# Results for films that contain gallium: minimum direct gap and ionisation energy

This entry records the minimum direct gap and ionisation energy of 9 films that contain gallium. The values came from PW91 calculations run in SIESTA 5.4.2. Structures used here came from an earlier relaxation with PBEsol.

```
crystal	crystal structure	film	minimum direct gap (eV)	ionisation energy (eV)
Al3Ga2Sb5(100)	C2	9.7 Å	0.545	4.48
GaInN2(010)	Pmc2_1	17.5 Å	0.576	5.01
Al2GaAs3(100)	Imm2	8.0 Å	1.388	5.17
AlGa2P2N(100)	Imm2	7.2 Å	0.477	4.96
Ga3SbAs2(100)	C2	18.5 Å	0.686	4.63
GaAs(110)	zinc blende	18.1 Å	0.903	4.83
Al2GaIn2As5(010)	Cm	4.1 Å	1.917	5.30
Sc3Ga2N5(100)	C2/m	18.0 Å	0.968	4.08
Y2ScGaN4(010)	Cm	6.5 Å	1.399	2.94
```

Comparing the ionisation energy with the minimum direct gap gave no clear pattern for this set.